Calculations with r2SCAN in VASP 6.6.1 give the ionisation energy, surface energy and electron affinity of the 15 films with (110) faces that contain oxygen listed in the table below.

```
crystal,crystal structure,film,ionisation energy (eV),surface energy (J/m²),electron affinity (eV)
Ba2FeBiO6(110),Fm-3m,8.7 Å,5.094,0.8,4.17
NaNO2(110),Imm2,8.9 Å,6.005,0.2,3.14
SnSiO4(110),C222_1,15.4 Å,8.682,0.6,5.42
IrO2(110),Pa-3,3.4 Å,5.075,2.0,5.04
MgO(110),rock salt,10.4 Å,4.826,2.5,2.15
Ag2O3(110),Fdd2,12.1 Å,6.363,1.6,6.14
ZnO(110),P4_2/mnm,9.8 Å,6.006,1.2,4.48
MgZnO2(110),P4/mmm,8.5 Å,4.616,0.9,2.76
NbBiO4(110),Cmc2_1,11.3 Å,6.715,0.5,3.68
V2Zn2O7(110),C2/m,5.0 Å,8.008,0.5,5.20
LaSO(110),Cmce,8.1 Å,3.930,1.0,1.60
TaAlO4(110),I4_1md,6.9 Å,8.290,1.4,4.42
LuVO4(110),I4_1/amd,7.5 Å,7.885,1.0,4.87
HfSnO4(110),I4_1md,9.6 Å,8.158,1.5,5.16
GeO2(110),I-42d,9.0 Å,8.463,1.6,5.61
```

The surface energy spans a range from 0.2 J/m² for NaNO2(110) up to 2.5 J/m² for MgO(110). In this set of crystals, knowing the surface energy tells us little about the electron affinity. The two show no clear connection.